Results for crystals that contain sulfur: minimum direct gaps

The values below are minimum direct gaps of 7 crystals that contain sulfur, computed with vdW-DF3-opt1 as implemented in Quantum ESPRESSO 7.5. These calculations start from structures relaxed with another method, HSE06+D3. Mean atomic masses are taken from the formulas, while all other values are calculated.

| crystal | mean atomic mass (u) | minimum direct gap (eV) |
|---|---|---|
| Bi2Sb2Te3S3 (Pm) | 114 | 0.2 |
| In2Bi2Te3S3 (Pm) | 113 | 0.5 |
| Al2Bi2Te3S3 (Pm) | 95 | 0.6 |
| Y2Bi2Te3S3 (Pm) | 107 | 0.7 |
| Mg2In2Te2S3 (P-3m1) | 70 | 1.4 |
| Mg2Ga2Te2S3 (P-3m1) | 60 | 1.9 |
| H4CSN2 (P2_1/c) | 10 | 4.3 |

The minimum direct gap ranges from 0.2 eV for Bi2Sb2Te3S3 to 4.3 eV for H4CSN2. Crystals with a higher mean atomic mass mostly have a smaller minimum direct gap, though not without exception. Compare Y2Bi2Te3S3 and Al2Bi2Te3S3: the mean atomic mass is 107 u for Y2Bi2Te3S3 and 95 u for Al2Bi2Te3S3, yet the minimum direct gap of Y2Bi2Te3S3, 0.7 eV, is larger than that of Al2Bi2Te3S3, 0.6 eV. The mean minimum direct gap is 0.5 eV among the 4 crystals that contain bismuth and 2.5 eV among the others.